Here we compare 12 crystals of space group P2_1 that contain germanium. We calculate their lattice parameter b, density and volume per atom with PET-MAD-S 1.6, using UPET. The column of mean atomic mass needs no calculation. We read it off the formula.

| crystal | mean atomic mass (u) | b (Å) | density (g/cm³) | volume per atom (Å³) |
|---|---|---|---|---|
| Ir2SiGe | 121.3 | 4.81 | 14.360 | 14.0 |
| NiRuGe2 | 76.3 | 4.75 | 9.457 | 13.4 |
| PdRuSiGe | 77.1 | 4.75 | 9.210 | 13.9 |
| GePb3C2 | 119.7 | 6.66 | 8.748 | 22.7 |
| Pd2SiGe | 78.4 | 4.73 | 8.570 | 15.2 |
| CoNiSiGe | 54.6 | 4.49 | 7.882 | 11.5 |
| Ge5Pb | 95.1 | 6.19 | 6.742 | 23.4 |
| Ge5Sn | 80.3 | 6.15 | 5.921 | 22.5 |
| SiGe5 | 65.2 | 5.92 | 5.317 | 20.4 |
| LiAgGeS3 | 47.3 | 6.31 | 3.669 | 21.4 |
| NaAgGeS3 | 49.9 | 6.24 | 3.494 | 23.7 |
| KAgGeS3 | 52.6 | 6.05 | 3.433 | 25.5 |

- On the whole, the crystals with the larger volume per atom also have the larger lattice parameter b.
- KAgGeS3 and LiAgGeS3 break the tendency. The volume per atom is larger for KAgGeS3 (25.5 Å³, against 21.4 Å³), while the lattice parameter b is smaller for KAgGeS3 (6.05 Å, against 6.31 Å).
- We find the largest lattice parameter b for GePb3C2, at 6.66 Å, and the smallest lattice parameter b for CoNiSiGe, at 4.49 Å.